Calculated values of ionisation energy, electron affinity and minimum direct gap across sheets that contain germanium

What follows is a table of ionisation energy, electron affinity and minimum direct gap for 18 sheets that contain germanium, computed with GPAW at the HSE06@PBE level. Structural relaxation was done in a separate, earlier step with PBE, and the values here were computed on the resulting structures.

| crystal | ionisation energy (eV) | electron affinity (eV) | minimum direct gap (eV) |
|---|---|---|---|
| GeSnO2 | 5.88 | 2.32 | 3.8 |
| GeO | 6.23 | 2.56 | 3.8 |
| GeAsSe | 6.18 | 3.63 | 2.6 |
| GeBrN | 7.19 | 4.68 | 2.5 |
| Mg2GeSe6S | 6.57 | 4.36 | 2.2 |
| GeSnS4 | 7.13 | 5.38 | 1.9 |
| YGeSbSe4 | 6.07 | 4.39 | 1.8 |
| Ge2NCl | 4.99 | 3.80 | 1.8 |
| GeBiSbS4 | 6.26 | 4.72 | 1.7 |
| Ge2BrN | 5.14 | 3.92 | 1.7 |
| Ge2IN | 5.50 | 4.09 | 1.5 |
| GeBiSbSe4 | 5.79 | 4.62 | 1.4 |
| InGeBiSe4 | 5.94 | 4.84 | 1.3 |
| GaGeBiSe4 | 5.61 | 4.61 | 1.1 |
| GeSnSe2S2 | 6.35 | 5.51 | 1.0 |
| InGeSbSe4 | 5.59 | 4.73 | 0.9 |
| GeSnSe4 | 6.26 | 5.49 | 0.9 |
| GaGeSbSe4 | 5.28 | 4.68 | 0.6 |

- Across the table, crystals with a larger minimum direct gap tend to have a smaller electron affinity, although the trend is not strict.
- An example that runs the other way is GeSnS4, whose minimum direct gap of 1.9 eV is larger than the 1.1 eV of GaGeBiSe4, while its electron affinity, 5.38 eV, is larger than the 4.61 eV found for GaGeBiSe4.
- A further exception is GeBrN, which has a larger minimum direct gap than Ge2BrN (2.5 eV against 1.7 eV), yet its electron affinity, at 4.68 eV, is larger than that of Ge2BrN, which is 3.92 eV.
- Splitting the table into the 10 crystals that contain selenium and all others gives mean minimum direct gaps of 1.4 eV and 2.3 eV, respectively.